**Results for films that contain arsenic: electron affinity and minimum direct gap**

This brief records the electron affinity and minimum direct gap calculated for 9 films that contain arsenic. All values came from PBE+D3(BJ) calculations run in SIESTA 5.4.2. The crystal structures had been relaxed with PBE before these calculations.

```
crystal,crystal structure,film,electron affinity (eV),minimum direct gap (eV)
Al3Ga2As5(100),I-4m2,8.1 Å,3.95,1.6
GaIn2Sb2As(010),Cm,6.7 Å,4.23,0.8
InAs(110),zinc blende,10.9 Å,4.14,0.7
In4SbAs3(11-20),P3m1,6.7 Å,4.01,1.0
Ga3AlAs4(010),Cm,4.1 Å,3.43,1.9
In5As3P2(11-20),R3m,8.6 Å,3.85,1.1
Al3GaAs3P(11-20),R3m,10.0 Å,4.31,1.2
AlGa2As2P(11-20),P3m1,6.0 Å,4.77,0.6
Al4SbAsP2(010),Cm,8.1 Å,4.06,1.3
```

In general, the electron affinity was smaller where the minimum direct gap was larger. Against this, Al3GaAs3P(11-20) had a larger minimum direct gap than InAs(110) (1.2 eV and 0.7 eV), while its electron affinity was larger (4.31 eV and 4.14 eV). Of all entries, Ga3AlAs4(010) gave the largest minimum direct gap (1.9 eV) and AlGa2As2P(11-20) the smallest (0.6 eV). The 4 crystals that contain indium had a mean minimum direct gap of 0.9 eV. The others had a mean of 1.3 eV.